## A computational survey of density and elastic constant C33 in crystals that contain beryllium

Calculated values of the density and elastic constant C33 are presented for 7 crystals that contain beryllium. The calculations were carried out with SevenNet 0.13.0 at the SevenNet-0 level. The mean atomic mass is not a calculated quantity but follows directly from the chemical formula.

```
crystal            mean atomic mass (u)  density (g/cm³)  C33 (GPa)
ZnBe2Cd2Te5 (R3m)                 94.62            5.406       74.0
BeTe (wurtzite)                   68.31            4.975       91.5
BeNiO2 (P3m1)                     24.93            4.478      205.0
BeSe (wurtzite)                   43.99            4.174      135.3
ZnBeS2 (R-3m)                     34.63            3.990      183.8
BeO (wurtzite)                    12.51            2.964      415.7
BeS (wurtzite)                    20.54            2.355      164.6
```

The highest elastic constant C33 in the table belongs to BeO (415.7 GPa), and the lowest to ZnBe2Cd2Te5 (74.0 GPa). In broad terms, the elastic constant C33 tends to be lower where the mean atomic mass is higher.

BeNiO2 and BeS run counter to this tendency. The mean atomic mass of BeNiO2 (24.93 u) exceeds that of BeS (20.54 u), whereas the elastic constant C33 of BeNiO2 (205.0 GPa) is higher than that of BeS (164.6 GPa). The elastic constant C33 declines consistently through BeO 415.7 GPa, BeS 164.6 GPa, BeSe 135.3 GPa, BeTe 91.5 GPa, a sequence in which only one element changes, down a single group.